Listed below are 9 single layers together with their ionisation energy, electron affinity and band gap. These quantities were computed with rSCAN, and the calculations were run in VASP. Prior to these calculations, the structures were relaxed with r2SCAN.

```json
[
  {"crystal": "BiBrO", "ionisation energy (eV)": 7.65, "electron affinity (eV)": 4.82, "band gap (eV)": 2.8},
  {"crystal": "GaTeCl", "ionisation energy (eV)": 6.93, "electron affinity (eV)": 4.24, "band gap (eV)": 2.7},
  {"crystal": "AsTeCl", "ionisation energy (eV)": 6.11, "electron affinity (eV)": 3.98, "band gap (eV)": 2.1},
  {"crystal": "ZnPbCl6", "ionisation energy (eV)": 8.41, "electron affinity (eV)": 6.30, "band gap (eV)": 2.1},
  {"crystal": "Zn3SiPb2Cl18", "ionisation energy (eV)": 8.13, "electron affinity (eV)": 6.29, "band gap (eV)": 1.8},
  {"crystal": "GaIn5Te6", "ionisation energy (eV)": 5.63, "electron affinity (eV)": 3.94, "band gap (eV)": 1.7},
  {"crystal": "ZrSn2S6", "ionisation energy (eV)": 7.04, "electron affinity (eV)": 5.72, "band gap (eV)": 1.3},
  {"crystal": "Bi2Sb4Te9", "ionisation energy (eV)": 5.32, "electron affinity (eV)": 4.41, "band gap (eV)": 0.9},
  {"crystal": "ZrSn2Se6", "ionisation energy (eV)": 6.29, "electron affinity (eV)": 5.68, "band gap (eV)": 0.6}
]
```

Of all the entries, ZnPbCl6 shows the highest ionisation energy (8.41 eV), while Bi2Sb4Te9 shows the lowest ionisation energy (5.32 eV). As a rule, though with some deviations, the crystals whose ionisation energy is higher are also those whose electron affinity is larger. A counterexample is provided by AsTeCl and Bi2Sb4Te9. With an ionisation energy of 6.11 eV, AsTeCl exceeds the 5.32 eV of Bi2Sb4Te9 in this respect, yet its electron affinity is smaller: 3.98 eV, as opposed to 4.41 eV for Bi2Sb4Te9. On average, the ionisation energy is 6.00 eV for the 4 crystals that contain tellurium and 7.50 eV for the others. For GaTeCl the ionisation energy is 6.93 eV and for ZrSn2S6 it is 7.04 eV, almost the same value, while the electron affinity amounts to 4.24 eV for the former and 5.72 eV for the latter.